The table lists width of the top valence band and c/a ratio for 12 crystals of two elements, calculated with r2SCAN+rVV10 in the unnamed code.

```
crystal               top valence band width (eV)   c/a
TiS2 (CdI2 type)                             2.64  1.68
PtS2 (CdI2 type)                             2.50  1.44
Sb2Te3 (tetradymite)                         1.49  7.22
SnS2 (CdI2 type)                             1.31  1.63
Bi2Te3 (tetradymite)                         1.29  7.14
Bi2Se3 (tetradymite)                         1.22  7.06
CuI (P4/nmm)                                 1.14  1.57
Li2O (P-3m1)                                 1.08  1.25
CoBr2 (CdI2 type)                            0.98  1.64
CoCl2 (R-3m)                                 0.83  4.87
CuI (P-3m1)                                  0.72  1.76
CeO2 (CdI2 type)                             0.57  1.23
```

In this set, the c/a ratio does not follow the width of the top valence band in any clear way. The width of the top valence band ranges from 0.57 eV for CeO2 to 2.64 eV for TiS2. Of the entries, 3 contain sulfur. Their width of the top valence band averages 2.15 eV, that of the others 1.04 eV. A similar width of the top valence band does not ensure a similar c/a ratio: SnS2 and Bi2Te3 have 1.31 eV and 1.29 eV, yet 1.63 and 7.14.